## Computed Debye temperature, estimated Vickers hardness, volume per atom and longitudinal speed of sound of selected crystals that contain silicon

The table lists the Debye temperature, estimated Vickers hardness, volume per atom and longitudinal speed of sound of 7 crystals that contain silicon, calculated with GFN1-xTB in tblite.

| crystal | elastic Debye temperature (K) | estimated Vickers hardness (GPa) | volume per atom (Å³) | longitudinal speed of sound (km/s) |
|---|---|---|---|---|
| Si2GeSn3 (P3m1) | 234 | 3.3 | 27.704 | 4.462 |
| SiGe3Sn2 (Cm) | 251 | 3.8 | 26.361 | 4.459 |
| Si5Sn3 (P-43m) | 286 | 3.9 | 25.585 | 5.151 |
| Si7Sn (P-4m2) | 431 | 5.8 | 23.043 | 6.838 |
| Si7Sn (I-42m) | 440 | 6.1 | 22.914 | 7.002 |
| Si5Ge4SnC2 (Cm) | 408 | 6.8 | 18.959 | 6.028 |
| Si5SnN8 (I-4) | 640 | 11.0 | 10.915 | 8.324 |

Si2GeSn3 has the largest volume per atom in the table (27.704 Å³), and Si5SnN8 has the smallest volume per atom (10.915 Å³). Ordering by the volume per atom and by the estimated Vickers hardness gives opposite sequences.